Computed distance to the site's neighbours and change in volume per atom of selected point defects in crystals that contain cobalt

The table lists the distance to the site's neighbours and change in volume per atom of 11 point defects in crystals that contain cobalt, calculated with PET-OMat-S in UPET 0.3.1.

```
crystal,crystal structure,defect,mean distance to neighbours (Å),change in volume (%)
Al3CoNi2,P-3m1,16.7% Au,2.631,4.1
CoSi,P2_13,12.5% Fe,2.534,0.1
TiAlCo4,F-43m,"In-doped, cell of 24 atoms",2.837,1.9
FeCo3Pd2,P3m1,16.7% Cu,2.627,0.2
ScCoSn,Fmmm,25% Ni,2.728,0.0
Fe3CoNi2,Pmmm,"Zn-doped, cell of 36 atoms",2.548,0.7
FeCo,CsCl type,3.7% Sc,2.558,1.2
TaNbCo4,F-43m,"Mn-doped, cell of 24 atoms",2.363,0.6
Al3Co2,C2/m,25% Fe,2.599,0.0
Al2CoRu,Heusler,"Mn-doped, cell of 32 atoms",2.594,0.1
AlCo,CsCl type,"Mo-doped, cell of 32 atoms",2.481,1.5
```

Comparing the distance to the site's neighbours with the change in volume per atom across the table reveals no clear pattern. Although Al3CoNi2 with 16.7% Au and FeCo3Pd2 with 16.7% Cu are close in distance to the site's neighbours (2.631 Å against 2.627 Å), their changes in volume per atom are clearly apart: 4.1 % for Al3CoNi2 with 16.7% Au and 0.2 % for FeCo3Pd2 with 16.7% Cu.